Each of the 15 crystals that contain magnesium in the table has its volume per atom, formation energy and Debye temperature from a calculation with SevenNet-0, run in SevenNet 0.13.0.

```
crystal	volume per atom (Å³)	formation energy (eV/atom)	elastic Debye temperature (K)
Ba2MgS3 (P-6)	38.89	-1.632	219.41
Mg7HgTe2S6 (P3m1)	26.17	-1.085	252.61
Mg6Cd2CN (P4/mmm)	17.51	-0.103	340.43
K2MgH4 (I4/mmm)	15.96	-0.299	451.15
MgSi2Ge2Sn3N8 (P1)	13.40	-0.319	406.43
Mg4SiGeSn2N8 (P1)	12.88	-0.651	561.29
MgHfO3 (Cmce)	12.35	-3.167	442.09
Mg4Si2GeSnN8 (P1)	11.97	-0.842	640.47
Mg2SiGeN4 (P2_1)	11.44	-0.919	695.19
Mg3CdH6F2 (Amm2)	11.38	-0.802	430.73
MgGeO2 (R-3m)	11.12	-1.573	441.84
Mg2SiGeO6 (Cm)	10.86	-2.479	620.13
MgTiO3 (R-3)	10.55	-2.999	674.69
Mg3Zn2O5 (C2/m)	9.85	-2.181	620.09
Mg2TiSiO6 (R3)	9.78	-2.826	732.49
```

- The highest Debye temperature belongs to Mg2TiSiO6 (732.49 K), the lowest Debye temperature to Ba2MgS3 (219.41 K).
- In general, the Debye temperature is lower where the volume per atom is larger, though not in every case.
- The tendency does not hold for Mg4SiGeSn2N8 and Mg3CdH6F2. The volume per atom of Mg4SiGeSn2N8 is larger (12.88 Å³ against 11.38 Å³), but its Debye temperature is higher (561.29 K against 430.73 K).